### Sheets that contain tellurium: electron affinity and ionisation energy from calculation

The table below lists the electron affinity and ionisation energy of 7 sheets that contain tellurium, all calculated with HSE06@PBE in GPAW 26.7.0. The geometries used here come from an earlier relaxation with PBEsol.

| crystal | electron affinity (eV) | ionisation energy (eV) |
|---|---|---|
| SnTe | 3.134 | 4.030 |
| MoTeSe | 3.302 | 5.053 |
| PbPTe3 | 3.779 | 5.240 |
| In2TeS | 3.324 | 5.613 |
| GaIn5Te6 | 3.550 | 5.725 |
| BiSb3Te2Se4 | 4.430 | 5.757 |
| GaIn5Te2Se4 | 3.965 | 6.075 |

Crystals with a larger electron affinity tend to have a higher ionisation energy as well. This does not hold for PbPTe3 compared with In2TeS. With a larger electron affinity, 3.779 eV versus 3.324 eV, PbPTe3 nonetheless has a lower ionisation energy, 5.240 eV versus 5.613 eV. Averaged over the 3 entries that contain selenium, the electron affinity is 3.899 eV, whereas the remaining crystals average 3.447 eV. The smallest electron affinity is found for SnTe (3.134 eV), the largest electron affinity for BiSb3Te2Se4 (4.430 eV).